The table lists the density of states near the Fermi level and work function of 11 films that contain germanium, calculated with WC in SIESTA. Before these calculations, the structures had been relaxed with a different method, PBE.

\begin{tabular}{lrrrr}
\hline
crystal & crystal structure & film & DOS within 0.2 eV of the Fermi level (states/eV per atom) & work function (eV) \\
\hline
NiPdGe(001) & P4/nmm & 18.9 Å & 0.2 & 4.304 \\
Si4Ge2SnC3(11-20) & R3m & 7.0 Å & 0.2 & 4.519 \\
WSiGe(001) & C2/m & 18.3 Å & 0.4 & 4.798 \\
PdPtGe2(010) & Pmc2\_1 & 18.8 Å & 0.4 & 4.702 \\
Pt2SiGe(100) & Pmn2\_1 & 5.5 Å & 0.5 & 4.756 \\
VWSi2Ge2(010) & Cmmm & 12.0 Å & 0.5 & 4.410 \\
CoNiSiGe(100) & P2\_1 & 13.7 Å & 0.6 & 4.518 \\
TiVSi3Ge(100) & C2 & 4.2 Å & 0.6 & 4.399 \\
Ti3CoPd2Ge3(010) & Amm2 & 22.9 Å & 0.8 & 3.713 \\
TiAgGe(10-10) & – & 12 Å, Ag at the surface & 0.8 & 3.634 \\
Ti3TlAg2Ge3(10-10) & – & 12 Å, Tl at the surface & 0.9 & 3.421 \\
\hline
\end{tabular}

As a rule, a higher density of states near the Fermi level goes with a smaller work function, though not in every case. The tendency does not hold for Pt2SiGe(100) and NiPdGe(001). The density of states near the Fermi level of Pt2SiGe(100), 0.5 states/eV per atom, is higher than that of NiPdGe(001), 0.2 states/eV per atom, but its work function, 4.756 eV, is larger than the 4.304 eV of NiPdGe(001). The work function ranges from 3.421 eV for Ti3TlAg2Ge3(10-10) to 4.798 eV for WSiGe(001).